For 6 crystals that contain tin, we calculated the band gaps with PBEsol in Quantum ESPRESSO, and the results are collected in the table below. Prior to these calculations, all structures were relaxed with r2SCAN. The mean atomic mass is not a calculated quantity but follows directly from the chemical formula.

| crystal | band gap (eV) | mean atomic mass (u) |
|---|---|---|
| Pt3Sn (Cu3Au type) | 0.00 | 176.0 |
| SiSn (CsCl type) | 0.00 | 73.4 |
| ZrHfSn2S8 (C2/m) | 0.29 | 63.6 |
| Si5Ge4SnC2 (Cm) | 0.00 | 47.8 |
| KYSn2O6 (P4/mmm) | 1.56 | 46.1 |
| SiGeSnS6 (Cc) | 1.70 | 45.8 |

Crystals with a higher mean atomic mass tend to have a smaller band gap. For ZrHfSn2S8 and Si5Ge4SnC2, the trend does not hold: the mean atomic mass is 63.6 u for ZrHfSn2S8 and 47.8 u for Si5Ge4SnC2, whereas the band gap is 0.29 eV and 0.00 eV, respectively, so the band gap of ZrHfSn2S8 is larger.

Calculations of this kind do not show whether all of these crystals can be made, and some of them exist only on paper.